Elastic constant C33, Young's modulus and elastic constant C11 of crystals of space group P4mm that contain oxygen

The table lists elastic constant C33, Young's modulus and elastic constant C11 for 13 crystals of space group P4mm that contain oxygen. All values were calculated with MACE-MPA-0 in MACE.

```
crystal       C33 (GPa)  Young's modulus (GPa)  C11 (GPa)
CoBiSO2           95.89                   69.0      114.5
Th2BiIO2          40.24                   88.8      128.3
LaLuCu2Te2O2      93.00                   44.2      134.6
LaYCu2Te2O2       91.37                   71.2      139.3
Th2SbIO2         189.32                  152.3      165.2
Th2AsIO2         197.35                  127.2      165.6
Ti2SnPb3O9        54.45                   86.8      168.3
FeBiSO2          159.18                  104.5      181.3
Ba2TiPbO6        124.70                  152.1      228.9
LiTiO3           222.41                   87.8      233.1
BaYCuRuO5        104.28                  119.7      252.5
BaCaHf2O6        223.29                  145.1      266.7
MoTeO6           260.17                  223.8      296.8
```

The highest elastic constant C11 belongs to MoTeO6 (296.8 GPa). The lowest elastic constant C11 belongs to CoBiSO2 (114.5 GPa). There is a tendency here. Crystals with a higher elastic constant C11 mostly show a higher elastic constant C33 too. One exception is BaYCuRuO5 compared with Th2AsIO2. The elastic constant C11 of BaYCuRuO5 is higher (252.5 GPa against 165.6 GPa). Its elastic constant C33, 104.28 GPa, is still lower than the 197.35 GPa of Th2AsIO2. Split the table in two. The 3 crystals that contain barium average 249.4 GPa in elastic constant C11, the others 172.7 GPa. Here is a group series: Th2AsIO2 165.6 GPa, Th2SbIO2 165.2 GPa, Th2BiIO2 128.3 GPa. The elastic constant C11 decreases from each crystal to the next.